### Ionisation energy, electron affinity and band gap of sheets that contain indium from calculation

We calculated the ionisation energy, electron affinity and band gap of 12 sheets that contain indium with PBE in VASP, and the table collects the results.

```
crystal       ionisation energy (eV)  electron affinity (eV)  band gap (eV)
LiInCl4                          8.0                   4.572            3.5
InBr3                            7.4                   4.495            2.9
InBiBr6                          7.2                   4.384            2.8
InI3                             6.4                   4.563            1.9
NbInS4                           6.1                   5.909            0.2
In8Se5S3                         6.0                   4.510            1.5
Ga2In4Se3S3                      6.0                   4.526            1.5
Ga2In6Se5S3                      6.0                   4.470            1.5
Ga7InSe5S3                       5.9                   4.163            1.8
CuInS2                           5.7                   4.533            1.1
Ga3In3Te2Se4                     5.7                   4.299            1.4
Ga2In2TeS3                       5.5                   4.421            1.1
```

Comparing any two crystals, the one with the higher ionisation energy usually has the larger band gap too. NbInS4 and Ga7InSe5S3 go against this tendency: NbInS4 has the higher ionisation energy (6.1 eV against 5.9 eV), yet its band gap, 0.2 eV, is smaller than that of Ga7InSe5S3, 1.8 eV. Of the crystals listed, 7 contain sulfur. Their mean band gap is 1.2 eV, compared with 2.5 eV for the others. The largest band gap belongs to LiInCl4, at 3.5 eV. The smallest belongs to NbInS4, at 0.2 eV.